Calculations with Quantum ESPRESSO at the PBEsol level have now been completed for 6 point defects in crystals that contain oxygen, and the table gives their change in volume per atom, gap between filled and empty levels, maximum atomic spin moment and distance to the site's neighbours.

```
crystal   crystal structure                     defect  change in volume (%)  gap between filled and empty levels (eV)  max. spin moment of an atom (μB)  mean distance to neighbours (Å)
HfO2               P2_12_12                    12.5% N                 1.344                                     0.916                              0.60                             2.17
CaZn3O4                Amm2                      25% N                 2.609                                     0.000                              0.57                             2.06
TiO2                   Pbcn  V-doped, cell of 24 atoms                −0.388                                     0.202                              0.63                             1.93
Rb2IBrO6                R3m                    16.7% N                 1.821                                     0.172                              0.59                             1.91
Si2GeO6                  C2                   12.5% Al                 2.008                                     0.000                              0.15                             1.75
SiO2                 P3_221                    5.56% N                 0.740                                     0.790                              0.51                             1.71
```

Where the gap between filled and empty levels is larger, the change in volume per atom is usually smaller. For HfO2 with 12.5% N and V-doped TiO2, things go the other way: HfO2 with 12.5% N leads in gap between filled and empty levels with 0.916 eV against 0.202 eV, but its change in volume per atom is larger, at 1.344 % compared with −0.388 %.